### Crystals of space group P3m1 that contain platinum and their degree of spin polarisation near the Fermi level, Fermi velocity and maximum atomic spin moment

The following table gathers calculated degree of spin polarisation near the Fermi level, Fermi velocity and maximum atomic spin moment for 10 crystals of space group P3m1 that contain platinum. The calculations were performed in VASP 6.6.1 at the r2SCAN level. All structures had been relaxed beforehand at the PBEsol level.

| crystal | degree of spin polarisation (%) | mean Fermi velocity (×10⁵ m/s) | max. spin moment of an atom (μB) |
|---|---|---|---|
| Fe2PdPt | 61.13 | 3.86 | 3.073 |
| MnFeNiPt | 31.78 | 4.91 | 3.343 |
| CoNiPt | 68.37 | 3.83 | 2.001 |
| CoNiPt2 | 63.05 | 3.70 | 2.111 |
| FeCoPt | 64.65 | 3.32 | 3.035 |
| MnNiPt | 36.32 | 5.45 | 3.791 |
| CoPdPt | 66.05 | 4.25 | 2.152 |
| Co2NiPt | 58.26 | 4.24 | 1.963 |
| FeNiPt | 58.53 | 4.49 | 3.053 |
| NiCuPt | 59.87 | 3.96 | 0.819 |

No crystal in the table exceeds MnNiPt in Fermi velocity (5.45 ×10⁵ m/s), and none falls below FeCoPt (3.32 ×10⁵ m/s). The degree of spin polarisation near the Fermi level and the Fermi velocity broadly move in opposite directions: where the one is higher, the other is usually lower. Compare CoPdPt with Fe2PdPt. With 66.05 % against 61.13 %, CoPdPt has a higher degree of spin polarisation near the Fermi level, yet its Fermi velocity of 4.25 ×10⁵ m/s is higher than the 3.86 ×10⁵ m/s of Fe2PdPt. Another case of this kind concerns CoNiPt and FeCoPt. Although the degree of spin polarisation near the Fermi level of CoNiPt is higher (68.37 %, as opposed to 64.65 % for FeCoPt), its Fermi velocity is higher, namely 3.83 ×10⁵ m/s against 3.32 ×10⁵ m/s. The 5 crystals that contain cobalt have a mean Fermi velocity of 3.87 ×10⁵ m/s, the remainder one of 4.53 ×10⁵ m/s.